## Computed values for crystals of space group R3c: lattice parameter c and elastic constant C11

Each row of the table is one of 12 crystals of space group R3c. The lattice parameter c and elastic constant C11 are given for each. The calculations used r2SCAN and were run in the unnamed code.

```
crystal   c (Å)  C11 (GPa)
ZrCdO3   14.519     304.26
NaNbO3   13.769     219.69
MgSiO3   12.423     498.61
AlInO3   13.333     399.64
LiTaO3   13.801     241.70
ScGaO3   13.753     346.18
GaInO3   13.799     347.20
CdTiO3   13.662     309.09
ScInO3   14.463     308.45
NaTaO3   13.622     273.10
LiNbO3   13.886     206.76
ScAlO3   13.159     402.79
```

- A rough rule holds in this set. A higher elastic constant C11 tends to come with a smaller lattice parameter c. Treat it as a tendency only.
- The trend does not hold for every pair. Compare GaInO3 with NaTaO3. The elastic constant C11 of GaInO3 is 347.20 GPa, that of NaTaO3 is 273.10 GPa. But the lattice parameter c of GaInO3 is larger, at 13.799 Å against 13.622 Å.
- Which crystal has the highest elastic constant C11? It is MgSiO3, at 498.61 GPa. The lowest belongs to LiNbO3, at 206.76 GPa.
- Here is a simple series: ScAlO3 402.79 GPa, ScGaO3 346.18 GPa, ScInO3 308.45 GPa. Going down the group, the elastic constant C11 decreases every time.